13 crystals that contain gallium listed. Their Debye temperature and Young's modulus were calculated with PET-OMat-S, run in UPET.

| crystal | structure | elastic Debye temperature (K) | Young's modulus (GPa) |
|---|---|---|---|
| ScAl2Ga3N6 | Cm | 641.7 | 227 |
| Ga2InP3 | I-4m2 | 360.9 | 102 |
| Al2Ga6In4Sb9As3 | Cm | 235.0 | 64 |
| Al2Ga3In4BSb10 | C2 | 226.6 | 61 |
| AlGaSbN | Pmm2 | 278.3 | 67 |
| Li2AlGaTe4 | Pc | 191.0 | 35 |
| Mn3Ga2Fe3 | C2/m | 400.4 | 161 |
| Ga4Co6GeSn3 | C2 | 320.6 | 125 |
| GaCd3C | Pm-3m | 153.7 | 30 |
| Al3Ga4Sb7 | R3m | 260.6 | 72 |
| Al2Ga3InN6 | C2/m | 630.9 | 274 |
| Ga3InSb3As | Cm | 236.2 | 65 |
| MgMn6Al2GaAs3 | P-6m2 | 455.6 | 174 |

Debye temperature runs from 153.7 K for GaCd3C up to 641.7 K for ScAl2Ga3N6. Sorting by Young's modulus roughly sorts by Debye temperature too. A higher Young's modulus mostly goes with a higher Debye temperature.

One case that does not fit: Ga4Co6GeSn3 against Ga2InP3. The Young's modulus of Ga4Co6GeSn3 is higher (125 GPa against 102 GPa). Its Debye temperature is lower (320.6 K against 360.9 K). Of these crystals, 3 contain nitrogen. Their Debye temperatures average 517.0 K, against 284.1 K for the others.